## Calculated elastic constant C13 and effective hole mass for crystals of space group P4/mmm

The elastic constant C13 and effective hole mass tabulated here were calculated for 7 crystals of space group P4/mmm. The calculations used PBEsol and were run in the unnamed plane-wave code.

```
crystal	C13 (GPa)	hole mass (mₑ)
SrMgO2	59	1.03
SrMgF4	48	2.09
LaSc2S4Cl	38	0.61
Mg5ZnSe6	37	0.47
LaSc2S4Br	36	0.61
LaSc2S4I	34	0.61
SrCaTe2	12	0.31
```

The effective hole mass and the elastic constant C13 broadly rise together: entries whose effective hole mass is larger mostly have an elastic constant C13 that is higher too. One departure from the trend involves LaSc2S4I and Mg5ZnSe6. The effective hole mass is 0.61 mₑ for LaSc2S4I and 0.47 mₑ for Mg5ZnSe6, whereas the elastic constant C13 is 34 GPa and 37 GPa respectively, so the elastic constant C13 of LaSc2S4I is lower despite its larger effective hole mass. In terms of effective hole mass, SrMgF4 (2.09 mₑ) and SrCaTe2 (0.31 mₑ) mark the two ends of the range.